**Calculated lattice parameter b and mean nearest-neighbour distance for crystals of space group Pc**

This record gives calculated lattice parameter b and mean nearest-neighbour distance for 15 crystals of space group Pc. The calculations were run in CP2K 2026.2 with PBE.

| crystal | b (Å) | mean nearest-neighbour distance (Å) |
|---|---|---|
| Zn2SiGeN4 | 5.402 | 1.85 |
| Zn2SiSnN4 | 5.610 | 1.88 |
| HfGeO4 | 4.935 | 1.89 |
| HfTiO4 | 4.958 | 1.92 |
| AlGaIn2N4 | 6.788 | 2.00 |
| Os2P2NF | 5.571 | 2.04 |
| HfWO4 | 5.040 | 2.05 |
| AlGaPN | 7.069 | 2.06 |
| ZrNbO4 | 5.232 | 2.07 |
| Os2P2NCl | 5.672 | 2.12 |
| Ta2Nb4C3N3 | 6.010 | 2.23 |
| HfSnS4 | 6.376 | 2.57 |
| Nb2AsP | 4.841 | 2.58 |
| YTaSiGe | 5.389 | 2.62 |
| Hf5Ti5Nb2 | 7.033 | 2.82 |

Across these crystals, the mean nearest-neighbour distance gave no useful indication of the lattice parameter b. The upper end of the lattice parameter b range was 7.069 Å, for AlGaPN. The lower end was 4.841 Å, for Nb2AsP. A mean lattice parameter b of 5.041 Å was found for the 4 crystals that contain oxygen, compared with 5.978 Å for the remainder.